The table holds calculated minimum direct gaps. It covers 9 crystals that contain niobium. The calculations used PBE in SIESTA 5.4.2. Structures: relaxed first with PBEsol, a separate method. Unlike the other columns, the mean atomic mass follows from the formula.

| crystal | minimum direct gap (eV) | mean atomic mass (u) |
|---|---|---|
| NaNbS2 (P6_3/mmc) | 1.4 | 45.00 |
| La3Y3TaNbO14 (P1) | 3.3 | 53.70 |
| RbNbO3 (Amm2) | 2.9 | 45.27 |
| Ba3CaNb2O9 (P-3m1) | 2.9 | 52.12 |
| Na2NbNO6 (R32) | 2.1 | 24.89 |
| NbAlO4 (P2_1/c) | 2.2 | 30.65 |
| LiNbO3 (P2_1/c) | 3.4 | 29.57 |
| LiNbO3 (C2/m) | 3.7 | 29.57 |
| YNbO4 (C2/c) | 3.7 | 40.97 |

Same mean atomic mass, nearly: 45.00 u for NaNbS2, 45.27 u for RbNbO3. The minimum direct gap, however, is 1.4 eV and 2.9 eV. No consistent relation between the mean atomic mass and the minimum direct gap appears in this set.